Crystals that contain carbon and their transverse speed of sound, longitudinal speed of sound, shear modulus and maximum zone-centre phonon frequency without LO shift

Calculations with SevenNet 0.13.0 at the SevenNet-l3i5 level have now been completed for 17 crystals that contain carbon, and the table gives their transverse speed of sound, longitudinal speed of sound, shear modulus and maximum zone-centre phonon frequency without LO shift.

| crystal | structure | transverse speed of sound (km/s) | longitudinal speed of sound (km/s) | shear modulus (GPa) | max. phonon at Γ, no LO shift (cm⁻¹) |
|---|---|---|---|---|---|
| SiC | rock salt | 6.85 | 11.8 | 187.8 | 249.48 |
| Ti3C2N | I4/mmm | 5.77 | 9.7 | 166.7 | 689.23 |
| Zr3C2N | I4/mmm | 4.59 | 8.0 | 140.8 | 570.59 |
| GeC3O8 | C2 | 4.32 | 7.0 | 65.0 | 1178.11 |
| Hf2TiNb2C5 | R3m | 4.26 | 7.2 | 168.5 | 656.49 |
| TiNb2CN2 | P3m1 | 4.10 | 7.7 | 118.9 | 604.73 |
| Ti2Cr2C3 | C2/m | 4.04 | 7.5 | 87.1 | 682.47 |
| Ti2WMoC4 | C2/m | 4.03 | 7.4 | 138.7 | 685.91 |
| NbVSi3C5 | P3m1 | 4.00 | 8.2 | 67.0 | 829.90 |
| Zr2HfCN2 | Immm | 3.81 | 6.7 | 129.9 | 572.19 |
| Nb5Al2C3 | R-3m | 3.48 | 6.7 | 78.9 | 600.42 |
| Ti3Ta3Al2C4 | P3m1 | 3.23 | 6.0 | 86.9 | 645.45 |
| Ga4CO4 | Cmc2_1 | 3.09 | 5.9 | 44.2 | 693.17 |
| Hf5Al2C3 | R-3m | 2.69 | 4.8 | 73.5 | 646.38 |
| Zn2Fe3Co3C2 | P4mm | 2.59 | 5.8 | 52.4 | 723.93 |
| ZrHfCO | P3m1 | 2.56 | 5.5 | 63.3 | 650.92 |
| Ca4TeCI2 | C2/m | 1.87 | 3.2 | 13.3 | 475.96 |

In general, the transverse speed of sound is higher where the shear modulus is higher, with some exceptions. Against this trend, Zr2HfCN2 has a higher shear modulus than GeC3O8 (129.9 GPa and 65.0 GPa), but its transverse speed of sound of 3.81 km/s is lower than the 4.32 km/s of GeC3O8. Another exception concerns Ti3Ta3Al2C4 and NbVSi3C5. With 86.9 GPa against 67.0 GPa, Ti3Ta3Al2C4 has the higher shear modulus of the two, but its transverse speed of sound (3.23 km/s) is lower than that of NbVSi3C5 (4.00 km/s). At 187.8 GPa, the shear modulus of SiC is the highest in the set, while Ca4TeCI2 comes lowest with 13.3 GPa.